Below are the volume per atom and density of states near the Fermi level of 15 crystals of four elements. They were calculated with SIESTA 5.4.2, using AM05. Unlike the other columns, the mean atomic mass was obtained from the formula alone.

```
crystal             mean atomic mass (u)  volume per atom (Å³)  DOS within 0.2 eV of the Fermi level (states/eV per atom)
Ti3VWC5 (R3m)                         44                  9.72                                                      0.313
Al2Ga3As2N3 (R3m)                     45                 15.39                                                      0.141
Co2Ni2Si3Ge (Pm)                      49                 11.90                                                      0.363
Al2Ni2CuAg (Amm2)                     57                 14.93                                                      0.374
KSrFe4As4 (C2/m)                      65                 18.10                                                      0.826
Ni3PtSi2Ge2 (Pm)                      72                 13.27                                                      0.295
TaNb2P2C (Cm)                         73                 14.22                                                      0.594
Sr2CrFeSe6 (Fm-3m)                    76                 23.17                                                      0.940
ZrHfSiB (P4/mmm)                      77                 16.45                                                      0.386
ZrTiW2Si4 (Pm)                        77                 14.81                                                      0.643
ZrHfW2Si4 (Pm)                        94                 15.36                                                      0.622
Ta2W3C2N3 (Pm)                        98                 10.38                                                      0.195
Hg2SnTeS2 (Imm2)                     119                 23.93                                                      0.299
GaIn3Bi3As (Pmm2)                    140                 34.62                                                      0.096
SnPbBiP (R3m)                        141                 33.71                                                      0.382
```

Comparing volume per atom with density of states near the Fermi level for these crystals gave no clear tendency in either direction. At 0.940 states/eV per atom, Sr2CrFeSe6 showed the highest density of states near the Fermi level of the table. GaIn3Bi3As showed the lowest density of states near the Fermi level, at 0.096 states/eV per atom.